Computed gap between filled and empty levels and maximum atomic spin moment for point defects in crystals that contain oxygen

Each of the 10 point defects in crystals that contain oxygen in the table was calculated with PBE using GPAW 26.7.0, and the columns give their gap between filled and empty levels and maximum atomic spin moment.

```
crystal     crystal structure                                      defect  gap between filled and empty levels (eV)  max. spin moment of an atom (μB)
BaZrO3       cubic perovskite                                      25% Fe                                     0.000                             3.325
MgZn2CdO4                  Pm                  Au-doped, cell of 32 atoms                                     0.126                             0.322
CrAl3O6                    R3  Al vacancy (site 1 of 3), cell of 39 atoms                                     0.046                             2.166
Ca3SiO5                   R3m                  Cu-doped, cell of 27 atoms                                     0.564                             0.518
SnSiO4                     P2                  Sb-doped, cell of 36 atoms                                     0.000                             0.179
CaSiSnO5                 C2/c                  Fe-doped, cell of 32 atoms                                     0.945                             3.149
ZnGeO3                    R-3                                     12.5% B                                     0.000                             0.136
YNbO4                    P2_1            Y interstitial, cell of 25 atoms                                     0.000                             0.400
BaHfFe2O6                  R3                  Co-doped, cell of 30 atoms                                     0.000                             3.721
Mg2Se3C2O3                 C2                   F-doped, cell of 30 atoms                                     0.709                             0.268
```

If we separate the 3 crystals that contain silicon from the others, their mean gap between filled and empty levels is 0.503 eV against 0.126 eV. Knowing the maximum atomic spin moment of a crystal in this table tells us little about its gap between filled and empty levels.